### Calculated density, volume per atom, minimum optical phonon frequency and maximum zone-centre phonon frequency without LO shift of crystals that contain indium

This table contains calculated density, volume per atom, minimum optical phonon frequency and maximum zone-centre phonon frequency without LO shift for 10 crystals that contain indium. Method: optB88-vdW. Code: CP2K.

| crystal | density (g/cm³) | volume per atom (Å³) | min. optical phonon at Γ (cm⁻¹) | max. phonon at Γ, no LO shift (cm⁻¹) |
|---|---|---|---|---|
| In2Te3 (R-3m) | 6.256 | 32.51 | -30 | 139.2 |
| AlIn (R-3m) | 5.062 | 23.26 | 38 | 176.7 |
| In2SbAs (P3m1) | 5.292 | 33.45 | 30 | 192.7 |
| InSe (P6_3/mmc) | 5.189 | 31.01 | 18 | 215.4 |
| ZnInAsSe (R3m) | 5.119 | 27.10 | 56 | 221.9 |
| GaInSe2 (P6_3mc) | 5.028 | 28.28 | -31 | 245.6 |
| In5As4P (Imm2) | 5.118 | 29.36 | 35 | 294.1 |
| AlGaInSb3 (P3m1) | 4.895 | 32.61 | 37 | 300.5 |
| YSc2InN4 (Pmmm) | 5.678 | 12.78 | 66 | 594.3 |
| InCuO2 (R-3m) | 6.072 | 14.38 | 120 | 622.1 |

The table shows a broad inverse relation between volume per atom and minimum optical phonon frequency: a larger volume per atom usually accompanies a lower minimum optical phonon frequency. An exception is AlGaInSb3: its volume per atom is larger than that of GaInSe2 (32.61 Å³ against 28.28 Å³), yet its minimum optical phonon frequency is higher (37 cm⁻¹ against -31 cm⁻¹). The table reports imaginary phonon frequencies as negative values. A structure with at least one imaginary frequency is not stable in this form.